# Films with (101) faces: mean nearest-neighbour distance, surface energy and density of states near the Fermi level

Using the unnamed code and PBE, we calculated the mean nearest-neighbour distance, surface energy and density of states near the Fermi level of 10 films with (101) faces, and the table that follows lists them for each crystal.

\begin{tabular}{lrrrrr}
\hline
crystal & crystal structure & film & mean nearest-neighbour distance (Å) & surface energy (J/m²) & DOS within 0.2 eV of the Fermi level (states/eV per atom) \\
\hline
NaBi(101) & P4/mmm & 14.1 Å & 3.306 & 0.3 & 0.4 \\
Na2Zn(101) & I4/mcm & 4.5 Å & 2.904 & 0.3 & 0.5 \\
CuO(101) & P4\_2/mmc & 12.8 Å & 1.907 & 0.6 & 0.6 \\
CrSb2(101) & I4/mcm & 10.8 Å & 2.753 & 0.6 & 0.8 \\
TiV4Si3(101) & I4/mcm & 8.5 Å & 2.459 & 2.0 & 0.8 \\
TiCu(101) & P4/nmm & 11.1 Å & 2.583 & 2.2 & 0.9 \\
Zr2Al(101) & I4/mcm & 16.9 Å & 2.827 & 1.6 & 1.1 \\
FeNi(101) & P4/mmm & 4.1 Å & 2.419 & 2.1 & 1.1 \\
Co2Pt3Rh(101) & P4/mmm & 10.6 Å & 2.577 & 2.0 & 1.4 \\
PtRh(101) & P4/mmm & 11.3 Å & 2.732 & 1.7 & 1.9 \\
\hline
\end{tabular}

Crystals with a higher surface energy tend to have a higher density of states near the Fermi level as well. Contrary to this tendency, TiCu(101) has a higher surface energy than PtRh(101) (2.2 J/m² against 1.7 J/m²), while its density of states near the Fermi level is lower (0.9 states/eV per atom against 1.9 states/eV per atom).